Table of work function and density of states near the Fermi level for films with (100) faces

Listed here are work function and density of states near the Fermi level for 12 films with (100) faces. The values were obtained from calculations with r2SCAN in VASP 6.6.1. Structural relaxation had been carried out separately, with PBEsol, prior to these calculations.

```
crystal          crystal structure                    film  work function (eV)  DOS within 0.2 eV of the Fermi level (states/eV per atom)
Ti3AlGaSn(100)                   –  8 Å, Sn at the surface               4.150                                                        0.8
BaNiS2(100)                 P4/nmm                   8.7 Å               3.981                                                        0.7
NiCu2(100)                    Immm                   6.2 Å               4.506                                                        0.7
InAu3(100)                    Pmmn                   9.4 Å               4.859                                                        0.4
Hf6CN5(100)                   C2/m                  20.3 Å               2.028                                                        0.3
Zr4ZnPt(100)                  C2/m                   5.4 Å               3.696                                                        1.3
LuNi2B2C(100)               I4/mmm                   3.4 Å               4.600                                                        0.5
ZrVP(100)                     Pnma                   6.6 Å               4.579                                                        0.7
FeCoPt(100)                   Imm2                   3.9 Å               4.554                                                        1.0
ReMo2(100)                    Fmmm                   7.8 Å               4.029                                                        1.1
Ca2CuCl2O2(100)             I4/mmm                   9.6 Å               4.468                                                        0.2
Ti2Mo2CN3(100)                Imm2                   5.7 Å               3.632                                                        0.4
```

Within this set, the work function and the density of states near the Fermi level vary without a clear connection. A similar work function, 4.600 eV for LuNi2B2C(100) and 4.554 eV for FeCoPt(100), is accompanied by a clearly different density of states near the Fermi level: 0.5 states/eV per atom and 1.0 states/eV per atom respectively.